This page collects calculated mean nearest-neighbour distance, maximum zone-centre phonon frequency without LO shift and minimum optical phonon frequency for 16 crystals that contain carbon. The calculations used PET-OMAD-S in UPET 0.3.1.

| crystal | structure | mean nearest-neighbour distance (Å) | max. phonon at Γ, no LO shift (cm⁻¹) | min. optical phonon at Γ (cm⁻¹) |
|---|---|---|---|---|
| V2WC3 | P-62c | 2.12 | 772.37 | 187.4 |
| Ti4Ta3VC8 | C2/m | 2.15 | 735.85 | 136.0 |
| HfNb3C4 | P-43m | 2.09 | 704.50 | 127.1 |
| HfTa2C3 | I4/mmm | 2.22 | 661.61 | 126.7 |
| Si7PbC8 | F-43m | 1.91 | 814.84 | 121.9 |
| Si6GeC7 | R3m | 1.89 | 891.05 | 102.2 |
| Hf2Ta2CN3 | P-6m2 | 2.22 | 602.79 | 82.9 |
| Ti2Ta4WC7 | Cm | 2.16 | 710.55 | 81.4 |
| Ti3V3Al2C4 | P3m1 | 2.15 | 670.55 | 79.5 |
| Si2GeSnC2 | Imm2 | 2.05 | 743.13 | 77.0 |
| ZnGeSeC | R3m | 2.12 | 564.88 | 72.3 |
| GePb6C5 | Pmm2 | 2.32 | 551.16 | 40.7 |
| CdAgC12 | P6/mmm | 1.72 | 1543.52 | -41.2 |
| Na2Mg2CS | Pmm2 | 2.43 | 620.09 | -107.2 |
| NbMo3SiC3 | Immm | 2.17 | 674.62 | -146.2 |
| TaRu3C4 | Cmmm | 2.13 | 678.96 | -208.6 |

Where the maximum zone-centre phonon frequency without LO shift is higher, the mean nearest-neighbour distance is usually smaller. NbMo3SiC3 breaks the pattern when set beside ZnGeSeC. Its maximum zone-centre phonon frequency without LO shift is higher (674.62 cm⁻¹ against 564.88 cm⁻¹). Its mean nearest-neighbour distance, however, is larger (2.17 Å against 2.12 Å). Of all entries, Na2Mg2CS has the largest mean nearest-neighbour distance, 2.43 Å. CdAgC12 has the smallest one, 1.72 Å. A negative frequency in the table below is an imaginary one. Its presence tells us the structure cannot stay in this form.